Calculations with PET-MAD-S 1.6 in UPET were carried out for 6 crystals of space group P-3, and the resulting shear modulus, lattice parameter c and volume per atom are tabulated below. Mean atomic masses are taken from the chemical formula and are not results of the calculations.

| crystal | shear modulus (GPa) | c (Å) | volume per atom (Å³) | mean atomic mass (u) |
|---|---|---|---|---|
| Cs3Bi2AsF18 | 7 | 8.13 | 18.424 | 51.40 |
| Cs3BiAs2F18 | 8 | 8.02 | 17.747 | 45.81 |
| HfTl2As2S6 | 15 | 7.33 | 26.080 | 84.50 |
| Tl2SnAs2S6 | 15 | 7.38 | 26.067 | 79.06 |
| TiTl2As2S6 | 16 | 7.29 | 24.844 | 72.62 |
| Ta4CN | 129 | 9.79 | 13.536 | 124.97 |

Among the crystals listed, the shear modulus is highest for Ta4CN at 129 GPa and lowest for Cs3Bi2AsF18 at 7 GPa. Where the shear modulus is higher, the mean atomic mass is usually higher too. An exception is TiTl2As2S6: its shear modulus is higher than that of HfTl2As2S6 (16 GPa against 15 GPa), yet its mean atomic mass is lower (72.62 u against 84.50 u).